## Table of volume per atom and density for crystals of two elements

Calculations with PBE in VASP 6.6.1 provided the volume per atom and density of the 10 crystals of two elements listed here.

| crystal | structure | volume per atom (Å³) | density (g/cm³) |
|---|---|---|---|
| LuHg | CsCl type | 24.46 | 12.7 |
| TiTa3 | Fm-3m | 17.96 | 13.7 |
| CaS | P6_3/mmc | 28.42 | 2.1 |
| Si7Sn5 | P3m1 | 26.52 | 4.1 |
| Hf2V | P-3m1 | 19.69 | 11.5 |
| BaSi | Cmcm | 31.89 | 4.3 |
| PtIr3 | Cu3Au type | 14.78 | 21.7 |
| CdAs | zinc blende | 28.92 | 5.4 |
| NiRu | P4/nmm | 12.44 | 10.7 |
| ZnSe | P6_3mc | 23.64 | 5.1 |

The volume per atom ranges from 12.44 Å³ for NiRu to 31.89 Å³ for BaSi. Crystals with a higher density mostly have a smaller volume per atom. LuHg and NiRu run against this tendency. The density is 12.7 g/cm³ for LuHg and 10.7 g/cm³ for NiRu, but the volume per atom of LuHg, 24.46 Å³, is larger than that of NiRu, 12.44 Å³. The higher density of LuHg comes from its mean atomic mass of 187.8 u, compared with 79.9 u for NiRu. This outweighs its larger volume per atom.